Here are calculated volume per atom and density for 10 crystals of space group P4/nmm. The calculations were done with PET-MAD-S 1.6 in UPET.

| crystal | volume per atom (Å³) | density (g/cm³) |
|---|---|---|
| ReMoO6 | 13.4 | 5.854 |
| CuBiTeO | 19.7 | 8.789 |
| YInPt2As | 20.8 | 10.675 |
| BaHI | 29.0 | 5.066 |
| SrMgF4 | 13.0 | 4.006 |
| ZrCuSiAs | 16.2 | 6.604 |
| BaCdAsF | 23.5 | 6.079 |
| ThSO | 17.7 | 8.753 |
| HfSiO | 12.9 | 9.542 |
| CaHgF4 | 13.9 | 6.312 |

The largest volume per atom in the table belongs to BaHI (29.0 Å³), the smallest to HfSiO (12.9 Å³). I looked for a link between volume per atom and density here and did not find a clear one.

For reference: density equals mean atomic mass over volume per atom. If the mass is in u and the volume in Å³, a factor of 1.6605 converts the result to g/cm³. I would not tell SrMgF4 and HfSiO apart by volume per atom (13.0 Å³ and 12.9 Å³), but their density values, 4.006 g/cm³ and 9.542 g/cm³, differ clearly.

Not every crystal here is known to be makeable. Calculations like these don't answer that question, and some of the crystals exist only on paper.